### Computed mean nearest-neighbour distance and surface energy of films with (11-20) faces

The table that follows gives calculated values of mean nearest-neighbour distance and surface energy for 14 films with (11-20) faces. All calculations were run in SevenNet with SevenNet-0.

```
crystal,crystal structure,film,mean nearest-neighbour distance (Å),surface energy (J/m²)
ScGaO3(11-20),R3c,5.2 Å,1.9381,1.1
NiPdSi4(11-20),R-3m,7.9 Å,2.3217,0.7
Co2NiSi6(11-20),P-3m1,7.5 Å,2.2893,1.0
TaAlSiC(11-20),R3m,9.1 Å,2.1973,1.8
ZnCd4Te4Se(11-20),R3m,8.9 Å,2.7096,0.2
Zn2SeS(11-20),R3m,3.9 Å,2.3110,0.3
Zn5Se2S3(11-20),R3m,5.8 Å,2.3215,0.4
NiTe2(11-20),CdI2 type,9.7 Å,2.4813,0.4
TaNbC2(11-20),P-6m2,9.1 Å,2.1823,2.3
MgB2(11-20),P6/mmm,7.6 Å,1.9347,2.2
WMoN2(11-20),P3m1,8.7 Å,1.9849,1.1
CdHgS2(11-20),P3m1,8.4 Å,2.5090,0.2
LiTaO2(11-20),P6_3/mmc,4.3 Å,1.9726,1.5
TiTaCN(11-20),R3m,7.7 Å,2.0676,2.4
```

Despite an almost equal mean nearest-neighbour distance, 1.9381 Å for ScGaO3(11-20) and 1.9347 Å for MgB2(11-20), the two crystals show a distinctly different surface energy: 1.1 J/m² and 2.2 J/m², respectively. A larger mean nearest-neighbour distance generally goes along with a lower surface energy in this table. The tendency is not without exceptions. Thus TaNbC2(11-20) has a larger mean nearest-neighbour distance than ScGaO3(11-20) (2.1823 Å against 1.9381 Å), yet its surface energy is higher: 2.3 J/m² compared with 1.1 J/m². Taken together, the 3 crystals that contain carbon reach a mean surface energy of 2.2 J/m². For the remaining crystals the mean is 0.8 J/m².